### Table of mean nearest-neighbour distance and longitudinal speed of sound for crystals of space group P-6m2

I calculated the mean nearest-neighbour distance and longitudinal speed of sound of 14 crystals of space group P-6m2 with PET-MAD-S 1.6, using UPET, and the table lists the results.

```
crystal     mean nearest-neighbour distance (Å)  longitudinal speed of sound (km/s)
RbSr2AsI2                                 3.355                                 2.9
Sr2Ag2BiAs                                2.954                                 3.5
Hf6AlSiC4                                 2.364                                 5.3
BaAlSi                                    2.852                                 5.3
Ta4NbP5                                   2.530                                 5.5
V2SiAs2S2                                 2.390                                 5.6
TaW2CN2                                   2.202                                 5.8
W2SiC                                     2.300                                 5.9
Mo2SbP                                    2.529                                 6.0
HfAlN2F                                   1.923                                 6.2
ZrHfCN                                    2.272                                 6.4
NbMoN2                                    2.185                                 7.2
TiNbCN                                    2.077                                 7.6
TaNbVN3                                   2.164                                 7.7
```

I find the largest mean nearest-neighbour distance for RbSr2AsI2 and the smallest for HfAlN2F, at 3.355 Å and 1.923 Å respectively. I see a general tendency for the mean nearest-neighbour distance to be smaller in crystals whose longitudinal speed of sound is higher. Compare Mo2SbP and Hf6AlSiC4. Although the longitudinal speed of sound of Mo2SbP (6.0 km/s) is higher than that of Hf6AlSiC4 (5.3 km/s), the mean nearest-neighbour distance of Mo2SbP (2.529 Å) is larger than that of Hf6AlSiC4 (2.364 Å). Whether all of these crystals can actually be made is not something such calculations reveal, and some exist only on paper.